# Films that contain tungsten, calculated work function and mean nearest-neighbour distance

We calculated work function and mean nearest-neighbour distance for 10 films that contain tungsten with r2SCAN. VASP 6.6.1 was used for all runs. The results are listed below.

| crystal | crystal structure | film | work function (eV) | mean nearest-neighbour distance (Å) |
|---|---|---|---|---|
| WMo2Si6(001) | C222 | 6.6 Å | 4.237 | 2.5177 |
| W2B(101) | I4/mcm | 7.2 Å | 4.299 | 2.2805 |
| WSi2(110) | I4/mmm | 4.5 Å | 4.365 | 2.5339 |
| NbAl6W(010) | C2/m | 9.7 Å | 4.450 | 2.6539 |
| WMo3(100) | C2/m | 4.4 Å | 4.467 | 2.5714 |
| ReW3(010) | Immm | 8.9 Å | 4.962 | 2.6669 |
| CuPt2W(110) | P4/mmm | 5.9 Å | 4.981 | 2.6589 |
| VWSi4(110) | C2/m | 11.7 Å | 5.032 | 2.5202 |
| AuW(110) | CsCl type | 18.1 Å | 5.050 | 2.7489 |
| TaWO4(010) | Cmmm | 7.0 Å | 5.267 | 1.9585 |

TaWO4(010) and WMo2Si6(001) mark the two ends of the work function range. The value is 5.267 eV for TaWO4(010) and 4.237 eV for WMo2Si6(001). The mean nearest-neighbour distance does not follow the work function in any clear way in these data.